Given below are net spin moments per atom of 19 crystals of two elements, as calculated with PBEsol using SIESTA. No calculation was needed for the mean atomic mass, which follows directly from the formula.

```
crystal    structure  mean atomic mass (u)  net moment per atom (μB)
TiAg3       P6_3/mmc                    93                      0.22
CrP        rock salt                    41                      1.31
MnSe            Cmcm                    67                      0.00
FeBi            Cmcm                   132                      0.00
MnO2        fluorite                    29                      1.00
Fe7Co           P2/m                    56                      2.25
Fe2Ni      CdI2 type                    57                      1.91
FeAs       NiAs type                    65                      0.50
VCo2       CdI2 type                    56                      0.47
LuFe2    cubic Laves                    96                      0.98
VO2           I4/mmm                    28                      0.33
Co2Rh      CdI2 type                    74                      1.29
Fe2O3           R-3c                    32                      0.41
FeF2        P4_2/mnm                    31                      1.33
CoCu            P2/m                    61                      0.78
VO2         P4_2/mnm                    28                      0.33
Fe3Se4          C2/m                    69                      0.58
La2Co3          Cmce                    91                      0.35
FeCo3           R-3m                    58                      1.80
```

No clear relation between the mean atomic mass and the net spin moment per atom is seen in this table. For Fe2Ni and VCo2, the mean atomic mass is nearly identical (57 u, 56 u), while the net spin moment per atom is clearly different (1.91 μB, 0.47 μB).